### A table of mean nearest-neighbour distance and band gap for crystals that contain bismuth

The table lists the mean nearest-neighbour distance and band gap of 7 crystals that contain bismuth. All values were calculated with r2SCAN+D3(BJ) in the unnamed code.

```
crystal             mean nearest-neighbour distance (Å)  band gap (eV)
ScTaBi2Cl2 (P2/m)                                 2.659            0.0
Bi5SbTe7Se2 (P3m1)                                3.043            0.2
Bi2Sb4Te9 (Cm)                                    3.039            0.4
Bi2IBr (C2/m)                                     2.995            0.8
SiBiTe3 (R-3)                                     2.606            1.1
Bi2O3 (P-3m1)                                     2.360            1.5
LaAl2BiO6 (P4/nbm)                                2.011            3.5
```

The mean nearest-neighbour distance largely runs against the band gap. Crystals with a larger band gap mostly show a smaller mean nearest-neighbour distance. Bi2Sb4Te9 and ScTaBi2Cl2 go against this trend. The band gap of Bi2Sb4Te9 is larger (0.4 eV against 0.0 eV). Yet its mean nearest-neighbour distance is larger: 3.039 Å against 2.659 Å. Bi5SbTe7Se2 has the largest mean nearest-neighbour distance, 3.043 Å. LaAl2BiO6 has the smallest mean nearest-neighbour distance, 2.011 Å.